### Crystals of space group P-4m2 that contain iodine: elastic constant C13, lattice parameter c, elastic constant C44 and Young's modulus

We report here the elastic constant C13, lattice parameter c, elastic constant C44 and Young's modulus of 6 crystals of space group P-4m2 that contain iodine, as calculated at the PBE+D3(BJ) level in VASP.

\begin{tabular}{lrrrr}
\hline
crystal & C13 (GPa) & c (Å) & C44 (GPa) & Young's modulus (GPa) \\
\hline
HgICl & 14.35 & 10.77 & 0.6 & 7 \\
HgIBr & 12.15 & 11.69 & 5.4 & 13 \\
MgHgI4 & 9.76 & 12.61 & 6.7 & 14 \\
CdHgI4 & 10.62 & 12.47 & 6.9 & 15 \\
ZnHgI4 & 10.27 & 12.53 & 6.2 & 17 \\
CuIBr & 16.37 & 11.65 & 8.9 & 19 \\
\hline
\end{tabular}

The lattice parameter c broadly decreases as the elastic constant C13 increases across the table. CuIBr and HgICl depart from this pattern: with 16.37 GPa against 14.35 GPa, CuIBr has the higher elastic constant C13, yet its lattice parameter c of 11.65 Å is larger than the 10.77 Å found for HgICl.